The 13 point defects in crystals that contain nickel in the following table are characterised by their substitution energy, density of states near the Fermi level and distance to the site's neighbours, each value being the result of a calculation with PBEsol in VASP.

```
crystal	crystal structure	defect	substitution energy (eV)	DOS within 0.4 eV of the Fermi level (states/eV per atom)	mean distance to neighbours (Å)
CoNi3Si8	Pmmm	Ga-doped, cell of 24 atoms	-0.010	0.18	2.3819
NiSi2	I4/mmm	Co-doped, −0.75% biaxial strain in the (001) plane, cell of 24 atoms	-0.754	0.26	2.2982
CoNiSi4	Pmmn	Zn-doped, cell of 24 atoms	3.648	0.27	2.4459
Al3Ni	Pmmm	Ga-doped, cell of 32 atoms	0.011	0.37	2.7564
NiSbS	P2_13	Cl-doped, cell of 24 atoms	0.543	0.42	2.5062
MgNi	CsCl type	Au-doped, cell of 32 atoms	-0.826	0.49	2.6856
Ni2Ge	P6_3/mmc	Fe-doped, cell of 36 atoms	0.514	0.58	2.5188
Hf6Ni16Ge7	Fm-3m	Sn-doped, cell of 29 atoms	0.987	0.60	2.4604
HfCoNiSi2	C2/m	Ge-doped, cell of 30 atoms	0.840	0.63	2.2976
Ta6Ni16Si7	Fm-3m	Ge-doped, cell of 29 atoms	1.153	0.64	2.2861
ZrNi2	cubic Laves	Ag-doped, cell of 24 atoms	1.308	1.03	2.5205
CoNi	WC type	Ir-doped, cell of 36 atoms	0.226	1.15	2.4957
Ni	fcc	Mn-doped, cell of 27 atoms	-0.342	1.46	2.4537
```

Among these crystals the distance to the site's neighbours is largest for Ga-doped Al3Ni, at 2.7564 Å, and smallest for Ge-doped Ta6Ni16Si7, at 2.2861 Å. If one sets the substitution energy against the distance to the site's neighbours, no consistent pattern emerges for these crystals. Grouping the crystals shows a mean distance to the site's neighbours of 2.3419 Å for the 5 that contain silicon, set against 2.5497 Å for all the others. A similar distance to the site's neighbours does not imply a similar substitution energy, as Co-doped NiSi2 and Ge-doped Ta6Ni16Si7 show: their distances to the site's neighbours of 2.2982 Å and 2.2861 Å nearly coincide, while their substitution energies are -0.754 eV and 1.153 eV.

Throughout, the defects carry no charge, and their energies are referred to the pure elements as the source and sink of atoms.